### Crystals of 5 elements, calculated band gap, mean nearest-neighbour distance and density

The table below holds band gap, mean nearest-neighbour distance and density for 14 crystals of 5 elements. All values were calculated with LDA using VASP 6.6.1.

```
crystal,band gap (eV),mean nearest-neighbour distance (Å),density (g/cm³)
VWTe2SeS (P3m1),0.000,2.5081,8.1
BaSrCuBrO2 (R-3m),2.363,2.2553,4.8
LaLuScAlO6 (R3),4.569,1.9887,7.0
BaSrHfSnO6 (P4/mmm),2.289,2.1960,7.6
SrZrTiPbO6 (I-4),2.392,2.0865,7.0
Ti2NbVCr2N6 (P3m1),0.000,2.0520,6.6
BaSrZnWO6 (F-43m),2.695,2.1079,7.6
Bi2Sb2Te2Se3S (Pm),0.409,2.8379,7.1
ZnBeGe2As2P2 (C2),0.684,2.2443,4.7
YNbSiGeS8 (I-4m2),0.558,2.2408,3.5
CsZnBP2O8 (P-1),5.175,1.6384,3.7
LaScAlInO6 (R3),2.895,1.9872,6.2
Sc3AlGaIn3N8 (Cm),1.269,2.1725,6.6
BaSrTiSnO6 (F-43m),3.142,2.1284,6.4
```

The 8 crystals that contain oxygen average 3.190 eV in band gap. The others average 0.487 eV. Where the band gap is larger, the mean nearest-neighbour distance is mostly smaller. BaSrCuBrO2 and Ti2NbVCr2N6 go against the trend. Band gap: 2.363 eV and 0.000 eV. Mean nearest-neighbour distance: 2.2553 Å and 2.0520 Å, so the mean nearest-neighbour distance of BaSrCuBrO2 is larger.